## Computed net spin moments per atom for crystals that contain cobalt

Using FLEUR at the LDA level, we calculated the net spin moments per atom of 8 crystals that contain cobalt. The table summarizes the results. Before the calculations, each crystal structure was relaxed with PBEsol. The column of mean atomic mass is derived from the formula alone.

| crystal | mean atomic mass (u) | net moment per atom (μB) |
|---|---|---|
| FeCoNiPt (Pmmm) | 92 | 1.34 |
| Fe4CoNiPt2 (Pmmm) | 91 | 1.59 |
| Fe5Co4Pt (P4/mmm) | 71 | 2.04 |
| Co4Rh (Immm) | 68 | 1.31 |
| Co5Pd (R32) | 67 | 1.40 |
| CoCu (CsCl type) | 61 | 0.70 |
| CoNi6 (C2/m) | 59 | 0.75 |
| TiCo3 (Cu3Au type) | 56 | 0.00 |

- A larger net spin moment per atom mostly goes with a higher mean atomic mass.
- Compared with FeCoNiPt, Fe5Co4Pt has a larger net spin moment per atom, 2.04 μB against 1.34 μB, and nevertheless a lower mean atomic mass, 71 u against 92 u.
- The largest net spin moment per atom belongs to Fe5Co4Pt (2.04 μB), the smallest to TiCo3 (0.00 μB).
- The 3 crystals that contain iron have a mean net spin moment per atom of 1.66 μB, the others one of 0.83 μB.